# Young's modulus, Poisson's ratio and volume per atom of crystals of space group P2/m

For 14 crystals of space group P2/m I calculated the Young's modulus, Poisson's ratio and volume per atom with PET-OMAD-S in UPET. The results are in the table that follows.

| crystal | Young's modulus (GPa) | Poisson's ratio | volume per atom (Å³) |
|---|---|---|---|
| Ta3Nb | 67.7 | 0.43 | 17.6 |
| CuAu3Sb4 | 56.8 | 0.40 | 22.1 |
| PtSnTe4 | 51.0 | 0.35 | 27.3 |
| TiNbMo4 | 193.7 | 0.35 | 15.6 |
| SrHf5 | 61.1 | 0.34 | 23.9 |
| NbWMo2 | 232.9 | 0.34 | 15.9 |
| Al6Cu2Ir | 138.5 | 0.29 | 16.2 |
| CsRbCd8As6 | 47.5 | 0.28 | 27.0 |
| Sc4Sb2AsP | 111.5 | 0.27 | 21.5 |
| SrCaBrN | 82.1 | 0.23 | 22.0 |
| BaNaSi4 | 80.7 | 0.22 | 23.3 |
| Li2YSbTe4 | 57.4 | 0.22 | 27.5 |
| TaW3Si8 | 373.9 | 0.20 | 13.6 |
| YSc2N3 | 342.1 | 0.19 | 12.2 |

Young's modulus and volume per atom broadly move in opposite directions. Most crystals with a higher Young's modulus have a smaller volume per atom. An example against the trend: SrHf5 has a higher Young's modulus than CuAu3Sb4, 61.1 GPa compared with 56.8 GPa, and still a larger volume per atom, 23.9 Å³ compared with 22.1 Å³. Taking only the 3 crystals that contain niobium, I get a mean volume per atom of 16.4 Å³, compared with 21.5 Å³ for all other entries. No crystal in the table exceeds Li2YSbTe4 in volume per atom (27.5 Å³), and none falls below YSc2N3 (12.2 Å³).